## Elastic constant C33 and density for crystals of three elements

UPET calculations with PET-OMat-S+D3(BJ) gave the elastic constant C33 and density of the 8 crystals of three elements tabulated below.

\begin{tabular}{lrr}
\hline
crystal & C33 (GPa) & density (g/cm³) \\
\hline
Al6GaP7 (I-4m2) & 129.63 & 2.63 \\
TiSi5N8 (I-4) & 307.82 & 3.53 \\
MgGeN2 (P3m1) & 299.19 & 4.32 \\
Sn4SeS7 (P3m1) & 33.71 & 4.67 \\
Si3Ge6Sn5 (R3m) & 111.66 & 4.98 \\
Cd2SeS (P3m1) & 84.35 & 5.18 \\
Zn5Te3S2 (R3m) & 105.91 & 5.22 \\
HgCdTe2 (R3m) & 63.57 & 6.75 \\
\hline
\end{tabular}

Elastic constant C33 and density tend to run opposite ways: a higher elastic constant C33 mostly means a lower density. Zn5Te3S2 and Sn4SeS7 run against the tendency. Zn5Te3S2 has the higher elastic constant C33, 105.91 GPa against 33.71 GPa, yet the higher density, 5.22 g/cm³ against 4.67 g/cm³. The highest density belongs to HgCdTe2 (6.75 g/cm³), the lowest density to Al6GaP7 (2.63 g/cm³).